Calculated values of maximum lasting d-shell moment and Sommerfeld coefficient for 10 crystals of space group Immm follow. Method: PBEsol+DMFT, program: w2dynamics 1.1.5 on the bands of Quantum ESPRESSO 7.5. Geometry relaxation was done separately, with r2SCAN. The DMFT results are for the paramagnetic state at 600 K.

| crystal | max. lasting moment of a d shell (μB) | Sommerfeld coefficient γ (mJ/(K²·mol of atoms)) |
|---|---|---|
| Mo3PbO8 | 0.839 | 5.37 |
| Ti3VS8 | 0.833 | 2.24 |
| VGe3S8 | 0.566 | 0.72 |
| TiV3S8 | 0.538 | 2.48 |
| PdRh2 | 0.224 | 5.28 |
| Pd2Mo | 0.173 | 1.80 |
| PtRh2 | 0.164 | 4.25 |
| MoPb3O8 | 0.101 | 0.45 |
| Sr2CuS2O | 0.014 | 0.47 |
| Sr2CuS3 | 0.014 | 0.29 |

Where the maximum lasting d-shell moment is larger, the Sommerfeld coefficient is usually larger too. Counterexample: VGe3S8, maximum lasting d-shell moment 0.566 μB, Sommerfeld coefficient 0.72 mJ/(K²·mol of atoms), against PtRh2, maximum lasting d-shell moment 0.164 μB, Sommerfeld coefficient 4.25 mJ/(K²·mol of atoms). The maximum lasting d-shell moment is larger for VGe3S8, the Sommerfeld coefficient smaller. Mo3PbO8: maximum lasting d-shell moment 0.839 μB, Sommerfeld coefficient 5.37 mJ/(K²·mol of atoms). Ti3VS8: maximum lasting d-shell moment 0.833 μB, Sommerfeld coefficient 2.24 mJ/(K²·mol of atoms). Close in maximum lasting d-shell moment, far apart in Sommerfeld coefficient. For the remaining entries the mean Sommerfeld coefficient is 3.43 mJ/(K²·mol of atoms), against 1.24 mJ/(K²·mol of atoms) for the 5 that contain sulfur. Of all entries, Mo3PbO8 reaches the largest Sommerfeld coefficient (5.37 mJ/(K²·mol of atoms)), while Sr2CuS3 has the smallest (0.29 mJ/(K²·mol of atoms)).